Crystals of space group Amm2 compared by mean nearest-neighbour distance and density of states near the Fermi level

Calculations with AM05, run in VASP, supplied the mean nearest-neighbour distance and density of states near the Fermi level of the 11 crystals of space group Amm2 collected in the table below.

\begin{tabular}{lrr}
\hline
crystal & mean nearest-neighbour distance (Å) & DOS within 0.2 eV of the Fermi level (states/eV per atom) \\
\hline
W2Si3Ge & 2.60 & 0.105 \\
Ta2Si3Ge & 2.68 & 0.276 \\
Si5Pb3 & 2.49 & 0.285 \\
Al3NiCuRh & 2.51 & 0.332 \\
TaWMo2P4 & 2.44 & 0.381 \\
TaNb2CN2 & 2.22 & 0.450 \\
LiNi3Cu3Ge & 2.48 & 0.470 \\
TaRe2WP4 & 2.43 & 0.490 \\
LiGaNi3Cu3 & 2.47 & 0.533 \\
Ti2VSi3 & 2.58 & 0.652 \\
Hf2Ti7 & 2.68 & 0.937 \\
\hline
\end{tabular}

- In this set of crystals, the density of states near the Fermi level does not appear to depend in any clear way on the mean nearest-neighbour distance.
- Taken as a group, the 3 crystals that contain germanium reach an average density of states near the Fermi level of 0.284 states/eV per atom, whereas the rest average 0.508 states/eV per atom.
- Of all the crystals listed, Hf2Ti7 has the highest density of states near the Fermi level, namely 0.937 states/eV per atom, and W2Si3Ge the lowest, namely 0.105 states/eV per atom.